The table below lists the maximum gap near the Fermi level and distance to the site's neighbours of 8 point defects in crystals that contain germanium, all calculated with r2SCAN in VASP 6.6.1.

```
crystal     crystal structure                      defect  max. gap near the Fermi level (eV)  mean distance to neighbours (Å)
Ba2ZnGe2O7            P-42_1m  Ga-doped, cell of 24 atoms                                3.56                           1.8482
SiGe2SnO8                C2/m  Ga-doped, cell of 48 atoms                                2.89                           1.9678
GeN2                     Pa-3  Ga-doped, cell of 24 atoms                                2.66                           2.0547
SiGe3C4                    Cm                    16.7% Sb                                2.39                           2.1309
GeSnO4                   Cmmm                    12.5% Ta                                1.80                           1.9996
CdGeP2                  I-42d                    12.5% In                                1.04                           2.5652
SiGe                    I-4m2                    16.7% As                                0.65                           2.4690
GeSb2Te2S2                  –               25% Sn, sheet                                0.62                           2.6955
```

Crystals with a larger maximum gap near the Fermi level tend to have a smaller distance to the site's neighbours, although the trend is not without exceptions. Ga-doped GeN2 and GeSnO4 with 12.5% Ta run counter to this tendency. Ga-doped GeN2 has the larger maximum gap near the Fermi level of the two, 2.66 eV against 1.80 eV, but a larger distance to the site's neighbours, 2.0547 Å against 1.9996 Å. For the 3 entries that contain oxygen, the distance to the site's neighbours averages 1.9385 Å. The corresponding mean for the other entries is 2.3831 Å. The largest distance to the site's neighbours in the table belongs to GeSb2Te2S2 with 25% Sn (2.6955 Å), and the smallest to Ga-doped Ba2ZnGe2O7 (1.8482 Å).